**A table of computed lattice parameter c, band gap, effective hole mass and volume per atom for crystals of space group P2/m**

Computed values of the lattice parameter c, band gap, effective hole mass and volume per atom are given for 8 crystals of space group P2/m. We used PBEsol+U within VASP.

| crystal | c (Å) | band gap (eV) | hole mass (mₑ) | volume per atom (Å³) |
|---|---|---|---|---|
| SrEuMg4Sb4 | 8.12 | 0.6 | 0.2 | 29.40 |
| SrYbMg4Sb4 | 8.07 | 0.6 | 0.2 | 28.57 |
| SrCaMg4Sb4 | 8.08 | 0.7 | 0.2 | 28.80 |
| BaSrMg4Sb4 | 8.19 | 0.7 | 0.2 | 30.80 |
| GeSn3O8 | 9.40 | 0.8 | 1.4 | 11.56 |
| Ti3GeO8 | 9.19 | 1.9 | 1.8 | 10.47 |
| Hf3GeO8 | 9.45 | 2.5 | 1.9 | 11.66 |
| Si3GeO8 | 8.53 | 3.7 | 1.2 | 8.29 |

At 9.45 Å, Hf3GeO8 shows the largest lattice parameter c of the set. SrYbMg4Sb4 shows the smallest, with 8.07 Å. Crystals with a larger lattice parameter c tend to have a larger effective hole mass. The trend is not strict.

An exception appears for GeSn3O8 and Ti3GeO8. Their lattice parameters c are 9.40 Å and 9.19 Å, so the lattice parameter c of GeSn3O8 is larger. Their effective hole masses are 1.4 mₑ and 1.8 mₑ, so the effective hole mass of GeSn3O8 is smaller. We separate the 4 crystals that contain germanium from the rest. Their mean lattice parameter c is 9.14 Å, against 8.12 Å for the others.

Some of these crystals exist only on paper. The calculations do not show which of them can be made.